# Computed Debye temperature, elastic constant C44, Young's modulus and lattice parameter a across crystals of space group P-43m that contain selenium

The table lists Debye temperature, elastic constant C44, Young's modulus and lattice parameter a for 8 crystals of space group P-43m that contain selenium, all calculated with PET-OMat-S in UPET.

```json
[
  {"crystal": "Zn4SeS3", "elastic Debye temperature (K)": 329.80, "C44 (GPa)": 44, "Young's modulus (GPa)": 83.46, "a (Å)": 5.52},
  {"crystal": "Hg4SeS3", "elastic Debye temperature (K)": 170.73, "C44 (GPa)": 26, "Young's modulus (GPa)": 46.68, "a (Å)": 6.07},
  {"crystal": "ZnCd3Se4", "elastic Debye temperature (K)": 201.55, "C44 (GPa)": 25, "Young's modulus (GPa)": 47.45, "a (Å)": 6.09},
  {"crystal": "Cd4SeS3", "elastic Debye temperature (K)": 211.95, "C44 (GPa)": 25, "Young's modulus (GPa)": 46.67, "a (Å)": 6.00},
  {"crystal": "ZnHg3Se4", "elastic Debye temperature (K)": 167.34, "C44 (GPa)": 24, "Young's modulus (GPa)": 44.55, "a (Å)": 6.14},
  {"crystal": "Cd4TeSe3", "elastic Debye temperature (K)": 176.16, "C44 (GPa)": 21, "Young's modulus (GPa)": 39.83, "a (Å)": 6.31},
  {"crystal": "Na3CaYSe4", "elastic Debye temperature (K)": 188.68, "C44 (GPa)": 9, "Young's modulus (GPa)": 26.03, "a (Å)": 6.56},
  {"crystal": "Rb4MoSe4", "elastic Debye temperature (K)": 135.63, "C44 (GPa)": 6, "Young's modulus (GPa)": 17.65, "a (Å)": 7.01}
]
```

Range of elastic constant C44: from 6 GPa for Rb4MoSe4 up to 44 GPa for Zn4SeS3. Most crystals with a higher elastic constant C44 have a smaller lattice parameter a, but the trend is not strict. Compare Hg4SeS3 with Cd4SeS3: Hg4SeS3 has the higher elastic constant C44 (26 GPa against 25 GPa) but the larger lattice parameter a (6.07 Å against 6.00 Å). The elastic constant C44 shows no steady trend as one element is swapped for the next down its group (Zn4SeS3 44 GPa, Cd4SeS3 25 GPa, Hg4SeS3 26 GPa).